For 8 crystals of three elements, the band gaps were calculated with evGW0@PBEsol, using VASP. The results are gathered in the table below. Before these calculations, the structures had been relaxed with another method, PBEsol. The mean atomic mass follows from the formula alone, so it is not among the calculated results.

| crystal | structure | mean atomic mass (u) | band gap (eV) |
|---|---|---|---|
| InAgO2 | R-3m | 64 | 1.58 |
| GaInP2 | P3m1 | 62 | 1.50 |
| CdZnS2 | P3m1 | 60 | 2.54 |
| VCu3S4 | P-43m | 46 | 2.62 |
| Al3InP4 | Amm2 | 40 | 2.03 |
| GaAlP2 | P3m1 | 40 | 2.32 |
| MgZnS2 | P-4m2 | 38 | 4.22 |
| MgZnS2 | P3m1 | 38 | 4.11 |

- Among the crystals in the table, MgZnS2 (P-4m2) has the largest band gap (4.22 eV), and GaInP2 has the smallest band gap (1.50 eV).
- There is a tendency in the table for the band gap to be smaller where the mean atomic mass is higher.
- The tendency is not without exceptions. Compare CdZnS2 with Al3InP4: the mean atomic mass of CdZnS2, 60 u, is higher than the 40 u of Al3InP4, and yet the band gap of CdZnS2, 2.54 eV, is larger than that of Al3InP4, 2.03 eV.
- The 3 crystals that contain zinc have a mean band gap of 3.62 eV, while the others average 2.01 eV.